# Calculated exciton binding energy and refractive index at 589 nm with excitons of crystals that contain oxygen

Here we collect 9 crystals that contain oxygen and their exciton binding energy and refractive index at 589 nm with excitons. Every value was calculated with HSE06+BSE, using VASP 6.6.1. The crystal structures had been relaxed with HSE06 before these calculations.

```json
[
  {"crystal": "SnO2", "structure": "P6_322", "binding energy of the lowest direct exciton (eV)": 1.159, "refractive index at 589 nm, with excitons": 1.83},
  {"crystal": "Ba3Zr2PbO9", "structure": "P-3m1", "binding energy of the lowest direct exciton (eV)": 0.718, "refractive index at 589 nm, with excitons": 2.27},
  {"crystal": "Zr2SiGeO8", "structure": "I-4m2", "binding energy of the lowest direct exciton (eV)": 0.846, "refractive index at 589 nm, with excitons": 2.07},
  {"crystal": "CaTiO3", "structure": "I4/mcm", "binding energy of the lowest direct exciton (eV)": 0.473, "refractive index at 589 nm, with excitons": 2.45},
  {"crystal": "Ba2Al3GaO8", "structure": "P3", "binding energy of the lowest direct exciton (eV)": 0.847, "refractive index at 589 nm, with excitons": 1.77},
  {"crystal": "Ba3Zr2TiO9", "structure": "P-3m1", "binding energy of the lowest direct exciton (eV)": 0.549, "refractive index at 589 nm, with excitons": 2.34},
  {"crystal": "BaO2", "structure": "I4/mmm", "binding energy of the lowest direct exciton (eV)": 0.747, "refractive index at 589 nm, with excitons": 1.92},
  {"crystal": "ZrTiZn2O6", "structure": "R3", "binding energy of the lowest direct exciton (eV)": 0.879, "refractive index at 589 nm, with excitons": 2.25},
  {"crystal": "Ba2ZrTiO6", "structure": "P4mm", "binding energy of the lowest direct exciton (eV)": 0.621, "refractive index at 589 nm, with excitons": 2.27}
]
```

In terms of exciton binding energy, CaTiO3 sits at the low end with 0.473 eV and SnO2 at the high end with 1.159 eV. There is a rough trend that the refractive index at 589 nm with excitons is lower where the exciton binding energy is larger. ZrTiZn2O6 and BaO2 go the other way. Although the exciton binding energy of ZrTiZn2O6 (0.879 eV) is larger than that of BaO2 (0.747 eV), the refractive index at 589 nm with excitons of ZrTiZn2O6 (2.25) is higher than that of BaO2 (1.92). Looking at the 4 crystals that contain titanium, their exciton binding energy averages 0.631 eV. The other crystals average 0.863 eV.